# Computed formation energy, volume per atom and maximum zone-centre phonon frequency without LO shift of selected crystals that contain fluorine

We calculated the formation energy, volume per atom and maximum zone-centre phonon frequency without LO shift of 15 crystals that contain fluorine with PET-MAD-S 1.6, using UPET 0.3.1. The results are collected in the table. Mind that the mean atomic mass is not calculated here. It is fixed by the chemical formula.

```
crystal	structure	formation energy (eV/atom)	mean atomic mass (u)	volume per atom (Å³)	max. phonon at Γ, no LO shift (cm⁻¹)
Ca3PF3	Pm-3m	-2.8843	29.7	21.00	410
BaYSe2F	P4/mmm	-2.8963	80.6	27.36	419
CsRbPb2F6	P4/mmm	-2.6997	74.7	22.16	393
K2CaZnF6	P4/mmm	-3.2702	29.8	15.26	526
K3ScCl4F2	I4/mmm	-2.6272	34.2	35.85	487
KNa2BiF6	Fm-3m	-2.5489	40.8	20.73	494
KCdF3	cubic perovskite	-2.7052	41.7	16.76	455
BaMgCl2F2	Cm	-3.2727	45.1	21.20	500
BaTiF6	P2/m	-3.4939	37.4	15.23	544
Ba2SiGeF12	C2/m	-3.6296	37.7	13.46	767
BaSiF6	P2/m	-2.9336	34.9	13.69	936
NaTlF4	R-3m	-2.4038	50.6	13.43	463
InF3	ReO3 type	-2.7973	43.0	17.64	560
K2ClF	P4/mmm	-2.5009	33.2	26.08	230
CsF	rock salt	-2.8794	76.0	27.24	128
```

No crystal in the table exceeds the maximum zone-centre phonon frequency without LO shift of BaSiF6, which is 936 cm⁻¹, and none falls below that of CsF, which is 128 cm⁻¹. Crystals with a larger volume per atom mostly have a lower maximum zone-centre phonon frequency without LO shift. Compare InF3 with NaTlF4. The volume per atom of InF3 is larger (17.64 Å³ against 13.43 Å³), while its maximum zone-centre phonon frequency without LO shift is higher (560 cm⁻¹ against 463 cm⁻¹), contrary to the tendency. Although BaSiF6 and NaTlF4 agree closely in volume per atom (13.69 Å³, 13.43 Å³), they differ clearly in maximum zone-centre phonon frequency without LO shift (936 cm⁻¹, 463 cm⁻¹). The mean maximum zone-centre phonon frequency without LO shift is 633 cm⁻¹ for the 5 crystals that contain barium and 415 cm⁻¹ for all others.